Below are band gap and net spin moment per atom for 6 crystals that contain nickel. These are calculated values, obtained with HSEsol in VASP. The geometries used here come from a prior PBE relaxation. The mean atomic mass needs no calculation. It is fixed by the formula.

\begin{tabular}{lrrr}
\hline
crystal & band gap (eV) & net moment per atom (μB) & mean atomic mass (u) \\
\hline
CdNiSi2O6 (C2/c) & 4.08 & 0.20 & 32 \\
KNiF3 (cubic perovskite) & 5.97 & 0.00 & 31 \\
Ti2MnNiO6 (R3) & 2.64 & 0.30 & 31 \\
Li3Ni2SbO6 (C2/c) & 2.48 & 0.33 & 30 \\
CaNiSi2O6 (C2/c) & 5.52 & 0.20 & 25 \\
NiH4Cl2O2 (C2/m) & 4.17 & 0.22 & 18 \\
\hline
\end{tabular}

Crystals with a larger net spin moment per atom mostly have a smaller band gap. Compare NiH4Cl2O2 with CdNiSi2O6. The net spin moment per atom is 0.22 μB for NiH4Cl2O2 and 0.20 μB for CdNiSi2O6. The band gap is 4.17 eV for NiH4Cl2O2 and 4.08 eV for CdNiSi2O6, so NiH4Cl2O2 has the larger band gap despite its larger net spin moment per atom. For Li3Ni2SbO6 the net spin moment per atom is 0.33 μB, the largest value here. For KNiF3 it is 0.00 μB, the smallest value.